Values for mean nearest-neighbour distance and work function of 15 films with (10-10) faces come from PBE calculations run in GPAW.

| crystal | crystal structure | film | mean nearest-neighbour distance (Å) | work function (eV) |
|---|---|---|---|---|
| Pt2Te3S(10-10) | – | 14 Å, S at the surface | 2.607 | 5.56 |
| PtRu2(10-10) | – | 7 Å, Pt at the surface | 2.628 | 5.43 |
| CuPt(10-10) | R-3m | 3.9 Å | 2.569 | 5.26 |
| PtTe2(10-10) | – | 14 Å, Te at the surface | 2.682 | 4.86 |
| GaSe(10-10) | NiAs type | 6.5 Å | 2.692 | 4.78 |
| FeRu4(10-10) | – | 12 Å, Fe at the surface | 2.609 | 4.74 |
| FeGe(10-10) | P6/mmm | 11.5 Å | 2.442 | 4.47 |
| MoC(10-10) | NiAs type | 10.1 Å | 2.148 | 4.44 |
| GeSn(10-10) | NiAs type | 14.2 Å | 2.882 | 4.31 |
| AlGa(10-10) | R-3m | 5.0 Å | 2.648 | 4.19 |
| Al(10-10) | hcp | 9.9 Å | 2.801 | 4.08 |
| Al2In(10-10) | CdI2 type | 8.0 Å | 2.797 | 3.98 |
| NbC(10-10) | P6_3/mmc | 9.6 Å | 2.111 | 3.80 |
| Ta2C(10-10) | – | 8 Å, Ta at the surface | 2.153 | 3.72 |
| KAu2(10-10) | P6_3/mmc | 10.0 Å | 3.022 | 2.64 |

The work function ranges from 2.64 eV for KAu2(10-10) to 5.56 eV for Pt2Te3S(10-10). In this set, the work function shows no clear trend with the mean nearest-neighbour distance. Averaged over the 4 crystals that contain platinum, the work function is 5.28 eV, against 4.10 eV for the rest.